## Table of work function and density of states near the Fermi level for films that contain carbon

This table contains 6 films that contain carbon. Their work function and density of states near the Fermi level were computed with rSCAN in GPAW. The structures used had been relaxed beforehand with PBEsol.

| crystal | crystal structure | film | work function (eV) | DOS within 0.2 eV of the Fermi level (states/eV per atom) |
|---|---|---|---|---|
| CsC8(10-10) | P6/mmm | 12.9 Å | 2.940 | 0.378 |
| TiNbC2(11-20) | R-3m | 7.7 Å | 3.875 | 0.326 |
| TiC(110) | rock salt | 9.1 Å | 3.933 | 0.334 |
| ZrC(001) | rock salt | 14.0 Å | 4.124 | 0.151 |
| Si2GeC(110) | Pmn2_1 | 9.2 Å | 4.440 | 0.179 |
| Si3Sn2C(010) | Imm2 | 5.9 Å | 4.870 | 0.716 |

Within this set, the density of states near the Fermi level gives no clear indication of the work function. Among the crystals listed, Si3Sn2C(010) has the largest work function, at 4.870 eV, and CsC8(10-10) the smallest, at 2.940 eV.